Below are 10 films with (010) faces with their surface energy, band gap and electron affinity, each calculated with PBEsol using VASP 6.6.1.

| crystal | crystal structure | film | surface energy (J/m²) | band gap (eV) | electron affinity (eV) |
|---|---|---|---|---|---|
| BaH2(010) | Pnma | 6.2 Å | 0.5 | 2.61 | 0.953 |
| NaLiY2Se4(010) | C2/m | 4.1 Å | 0.6 | 2.73 | 2.808 |
| Li2ZnGeO4(010) | C2/m | 5.8 Å | 1.2 | 2.69 | 3.590 |
| AlAuAsBr(010) | Cc | 18.2 Å | 0.3 | 1.65 | 3.591 |
| Ga2InAsP2(010) | Imm2 | 4.0 Å | 0.6 | 1.18 | 3.775 |
| ZnInAgTe3(010) | Cm | 8.9 Å | 0.3 | 1.18 | 3.888 |
| AlGa2SbAs2(010) | Imm2 | 8.3 Å | 0.6 | 0.70 | 4.102 |
| Cu2SiSeS2(010) | Imm2 | 16.5 Å | 0.4 | 0.36 | 4.227 |
| Al5InAs6(010) | Cm | 12.2 Å | 0.8 | 0.92 | 4.372 |
| SnSiO4(010) | P2_1/c | 6.8 Å | 1.1 | 2.02 | 5.900 |

At 2.73 eV, the band gap of NaLiY2Se4(010) is the largest in the table. The smallest band gap belongs to Cu2SiSeS2(010), with 0.36 eV. As a rule, the band gap is smaller where the electron affinity is larger, with some exceptions. Against the trend, the band gap of SnSiO4(010) is larger than that of AlGa2SbAs2(010), 2.02 eV against 0.70 eV, although its electron affinity is larger, 5.900 eV against 4.102 eV.